Density of states near the Fermi level, change in volume per atom and distance to the site's neighbours for a set of point defects in crystals that contain hafnium

For 12 point defects in crystals that contain hafnium, the table gives density of states near the Fermi level, change in volume per atom and distance to the site's neighbours. The values come from PBE calculations run in the unnamed plane-wave code.

| crystal | crystal structure | defect | DOS within 0.4 eV of the Fermi level (states/eV per atom) | change in volume (%) | mean distance to neighbours (Å) |
|---|---|---|---|---|---|
| HfW2 | cubic Laves | Mo-doped, cell of 24 atoms | 0.46 | -0.117 | 2.69 |
| Hf4AlN3 | P6_3/mmc | 25% Si | 0.27 | -0.784 | 2.99 |
| HfWO4 | P-1 | 16.7% Nb | 0.47 | 0.335 | 2.11 |
| HfTa3C4 | Pm-3m | P-doped, cell of 32 atoms | 0.32 | 2.857 | 2.43 |
| Hf5C2N3 | R-3m | P-doped, cell of 30 atoms | 0.25 | 3.318 | 2.48 |
| HfTa2Nb2C5 | R3m | B-doped, cell of 30 atoms | 0.31 | 0.547 | 2.28 |
| Hf5NbCN5 | P3m1 | V-doped, cell of 36 atoms | 0.32 | -1.065 | 2.26 |
| Hf3Ti2N5 | C2/m | P-doped, cell of 30 atoms | 0.39 | 3.733 | 2.40 |
| Hf5N5O2 | C2/m | Zr-doped, cell of 36 atoms | 0.11 | 0.168 | 2.19 |
| Hf2TaNbC4 | C2/m | 25% Y | 0.28 | 2.753 | 2.41 |
| Hf3InN4 | Pm-3m | O-doped, cell of 32 atoms | 0.27 | 0.561 | 2.44 |
| HfNb3C2N2 | P-6m2 | B-doped, cell of 32 atoms | 0.38 | 0.969 | 2.28 |

No clear trend links distance to the site's neighbours to density of states near the Fermi level in this set. Of all entries, HfWO4 with 16.7% Nb has the highest density of states near the Fermi level (0.47 states/eV per atom) and Zr-doped Hf5N5O2 the lowest (0.11 states/eV per atom).